The table lists the minimum direct gap, ionisation energy and electron affinity of 8 films that contain zinc, calculated with HSE06 in VASP. Prior to these calculations, the structures were relaxed with r2SCAN.

```
crystal         crystal structure   film  minimum direct gap (eV)  ionisation energy (eV)  electron affinity (eV)
ZnGeN2(11-20)                 R3m  4.8 Å                      1.8                   6.332                    4.73
ZnO(110)                rock salt  6.0 Å                      1.5                   6.160                    4.61
ZnSnAs2(110)                I-42d  4.1 Å                      1.9                   5.531                    3.97
ZnMoN2(11-20)            P6_3/mmc  4.3 Å                      1.0                   4.605                    3.89
ZnHgSeS(11-20)                R3m  4.0 Å                      2.8                   6.377                    3.63
ZnHgSe2(11-20)               P3m1  4.1 Å                      2.9                   6.417                    3.53
Zn5TeS4(100)                I-4m2  7.8 Å                      2.4                   5.580                    3.17
MgZnO2(11-20)                P3m1  6.5 Å                      3.9                   6.840                    2.98
```

The extremes of the ionisation energy were 6.840 eV for MgZnO2(11-20) and 4.605 eV for ZnMoN2(11-20). A larger minimum direct gap was, as a rule, accompanied by a higher ionisation energy. The comparison of ZnSnAs2(110) with ZnO(110) ran counter to this: a minimum direct gap of 1.9 eV against 1.5 eV came with an ionisation energy of 5.531 eV against 6.160 eV, so the ionisation energy of ZnSnAs2(110) was lower. Zn5TeS4(100) and ZnGeN2(11-20) also departed from the trend. Although the minimum direct gap of Zn5TeS4(100) (2.4 eV) was larger than that of ZnGeN2(11-20) (1.8 eV), the ionisation energy of Zn5TeS4(100) was lower, at 5.580 eV compared with 6.332 eV.